Computed volume per atom and density across crystals of space group C2

For 15 crystals of space group C2, we calculated volume per atom and density with PBE+D3(BJ), using VASP. The results are given in the following table. Only the mean atomic mass is not a calculated quantity here. It is fixed by the formula.

```
crystal       mean atomic mass (u)  volume per atom (Å³)  density (g/cm³)
SiGeAs2Cl2                   53.58                 29.28            3.038
Mg10AlBi                     39.92                 21.76            3.047
Zn2GeP2Cl2                   48.03                 22.24            3.586
NiRhCl6                      46.79                 21.24            3.659
AlB5Sb3N3                    40.69                 18.32            3.689
Al3InAs2P2                   50.94                 22.66            3.734
GaB5Sb3N3                    44.26                 18.24            4.029
InB5Sb3N3                    48.01                 18.65            4.276
GdYBr6                       90.70                 34.77            4.332
Se2S                         63.33                 23.89            4.402
AlIn4SbAs2P2                 81.98                 27.06            5.030
SiPbI6                      124.59                 39.17            5.282
TeSe2                        95.18                 26.39            5.988
TeSe                        103.29                 28.07            6.111
Te2Se                       111.39                 29.01            6.375
```

There is a general tendency for the density to be higher in crystals whose mean atomic mass is higher. Against this trend, SiGeAs2Cl2 has a higher mean atomic mass than GaB5Sb3N3 (53.58 u versus 44.26 u), and still the density of SiGeAs2Cl2 is lower: 3.038 g/cm³ against 4.029 g/cm³. SiGeAs2Cl2 has the heavier atoms, yet it is less dense than GaB5Sb3N3. The explanation is the volume per atom: 29.28 Å³ for SiGeAs2Cl2 and 18.24 Å³ for GaB5Sb3N3. Dividing mass by volume, the larger volume of SiGeAs2Cl2 gives it the lower density. Among the entries, 3 contain tellurium. Their mean density is 6.158 g/cm³, compared with 4.009 g/cm³ for the rest. At the upper end of the density column stands Te2Se with 6.375 g/cm³. At the lower end stands SiGeAs2Cl2 with 3.038 g/cm³. For AlB5Sb3N3 3.689 g/cm³, GaB5Sb3N3 4.029 g/cm³, InB5Sb3N3 4.276 g/cm³, where a single element is exchanged for heavier members of its group, each step raises the density.